### Table of Fermi velocity, lattice parameter a, density of states near the Fermi level and density for crystals of space group P4/mmm that contain nickel

I used GPAW with WC to calculate the Fermi velocity, lattice parameter a, density of states near the Fermi level and density for 9 crystals of space group P4/mmm that contain nickel. The table gives the values I obtained.

```
crystal  mean Fermi velocity (×10⁵ m/s)  a (Å)  DOS within 0.2 eV of the Fermi level (states/eV per atom)  density (g/cm³)
NiPt                                2.8   2.69                                                      1.973            16.37
FeNiPt2                             3.3   2.69                                                      1.165            15.81
NiRu                                3.7   2.57                                                      1.377            11.05
Ti2NiW                              3.3   3.10                                                      0.913             9.73
NbCo2Ni                             2.4   3.65                                                      0.655             9.51
ZnNi                                7.2   2.67                                                      0.299             8.93
FeNi                                4.5   2.48                                                      0.647             8.73
Zr2NiPd                             3.5   3.21                                                      1.192             8.47
CaNiO2                              2.4   3.74                                                      0.579             4.86
```

- At the top of the range for lattice parameter a is CaNiO2 with 3.74 Å, and at the bottom is FeNi with 2.48 Å.
- There is a rough trend in the table. The crystals with a larger lattice parameter a usually have a lower Fermi velocity.
- For Zr2NiPd and NiPt, the relation is reversed. The lattice parameter a of Zr2NiPd is larger (3.21 Å against 2.69 Å), but its Fermi velocity is higher (3.5 ×10⁵ m/s against 2.8 ×10⁵ m/s).
- The lattice parameter a is almost equal for FeNiPt2 (2.69 Å) and ZnNi (2.67 Å). Their Fermi velocity, however, differs clearly: 3.3 ×10⁵ m/s for FeNiPt2 and 7.2 ×10⁵ m/s for ZnNi.